The table lists bulk modulus, transverse speed of sound and formation energy for 8 crystals of space group C2/m that contain sulfur. All values were calculated with MACE-MPA-0 in MACE 0.3.16.

```
crystal    bulk modulus (GPa)  transverse speed of sound (km/s)  formation energy (eV/atom)
Zr2HfMoS8                35.6                              2.11                       -1.25
Na2LaLuS4                38.1                              2.35                       -1.84
Rb2LaLuS4                38.4                              2.32                       -1.86
K2LaLuS4                 39.0                              2.50                       -1.89
Zr2HfWS8                 41.1                              2.20                       -1.25
Pb5Se3S2                 45.6                              1.71                       -0.56
HfTiSn2S8                46.0                              2.37                       -0.87
Sn4TeSeS2                47.4                              1.83                       -0.37
```

Crystals with a higher formation energy mostly have a lower transverse speed of sound. The rule has exceptions. One exception is HfTiSn2S8. Its formation energy of -0.87 eV/atom exceeds the -1.86 eV/atom of Rb2LaLuS4. Its transverse speed of sound, 2.37 km/s, is nevertheless higher than the 2.32 km/s of Rb2LaLuS4. The formation energy is highest for Sn4TeSeS2 (-0.37 eV/atom). It is lowest for K2LaLuS4 (-1.89 eV/atom).